VASP calculations with r2SCAN gave the transverse speed of sound, Poisson's ratio and density of the 9 crystals that contain selenium in the table.

| crystal | structure | transverse speed of sound (km/s) | Poisson's ratio | density (g/cm³) |
|---|---|---|---|---|
| Hg4TeSe3 | Cmmm | 1.4 | 0.37 | 9.73 |
| HgCdSe2 | P4/mmm | 1.7 | 0.34 | 8.35 |
| Pb4Te3Se | Pmmm | 1.8 | 0.25 | 7.98 |
| AlCdCuHgSe4 | I-4 | 1.9 | 0.34 | 5.94 |
| Pb4TeSe2S | Pmmm | 1.9 | 0.27 | 7.96 |
| Pb6SeS5 | P-3m1 | 2.0 | 0.26 | 7.57 |
| Mg2TeSe | I-42d | 2.1 | 0.34 | 3.57 |
| Be2Cd3Se4S | I-4m2 | 2.1 | 0.34 | 5.07 |
| GaInCu2Se4 | I-4 | 2.2 | 0.32 | 5.62 |

- No crystal in the table exceeds Hg4TeSe3 in density (9.73 g/cm³), and none falls below Mg2TeSe (3.57 g/cm³).
- A higher density generally goes with a lower transverse speed of sound here, though not in every case.
- The tendency fails for GaInCu2Se4 compared with Mg2TeSe. Its density is higher (5.62 g/cm³ against 3.57 g/cm³), but its transverse speed of sound is higher (2.2 km/s against 2.1 km/s).
- Mean density: 8.01 g/cm³ for the 3 crystals that contain mercury, 6.29 g/cm³ for the remaining ones.